I ran PBEsol calculations in the unnamed code on 9 point defects in crystals that contain arsenic, and the table below collects their defect formation energy, density of states near the Fermi level, outward shift of the neighbours and maximum shift of a host atom.

```
crystal      crystal structure                                                                             defect  defect formation energy (eV)  DOS within 0.4 eV of the Fermi level (states/eV per atom)  mean outward shift of neighbours (Å)  max. shift of a host atom (Å)
Ga2SbAs                    R3m                                         Sb vacancy (site 1 of 2), cell of 31 atoms                           2.3                                                        0.1                                 -0.32                          0.528
Ga4In2Sb5As                 Pm                                         Sb vacancy (site 2 of 5), cell of 23 atoms                           2.5                                                        0.2                                 -0.25                          0.732
LiMnAs                  P4/nmm                                                       Li vacancy, cell of 23 atoms                           1.3                                                        0.3                                  0.01                          0.033
AlAs                 rock salt                                                As-on-Al antisite, cell of 54 atoms                           1.3                                                        0.4                                  0.02                          0.028
Sn4As3                    R-3m                                         Sn vacancy (6-fold site), cell of 27 atoms                           1.0                                                        0.4                                  0.04                          0.143
In4SbAs2P                 Cmmm                    P-on-In antisite (next to 2 As, 2 P and 2 Sb), cell of 32 atoms                           0.5                                                        0.5                                 -0.12                          0.289
LaRu2As2                I4/mmm                                                       La vacancy, cell of 24 atoms                           3.6                                                        0.5                                  0.01                          0.060
NbMo3As4                    Pm  Mo vacancy (site 1 of 3), −1% biaxial strain in the (001) plane, cell of 31 atoms                           0.9                                                        0.5                                 -0.09                          0.173
TbCuAs2                 P4/nmm                                                       Tb vacancy, cell of 31 atoms                           4.7                                                        1.7                                 -0.03                          0.046
```

I see a tendency for a larger outward shift of the neighbours to go with a smaller maximum shift of a host atom. It is not without exceptions. Compare the Sn vacancy in Sn4As3 with the Li vacancy in LiMnAs: the Sn vacancy in Sn4As3 has the larger outward shift of the neighbours (0.04 Å versus 0.01 Å), but a maximum shift of a host atom (0.143 Å) that is larger than that of the Li vacancy in LiMnAs (0.033 Å). The 3 crystals that contain antimony have a mean maximum shift of a host atom of 0.516 Å. The others average 0.081 Å. For maximum shift of a host atom, the range runs from 0.028 Å for the As-on-Al antisite in AlAs up to 0.732 Å for the Sb vacancy in Ga4In2Sb5As.

All defects are neutral. Their energies refer to atoms exchanged with the pure elements.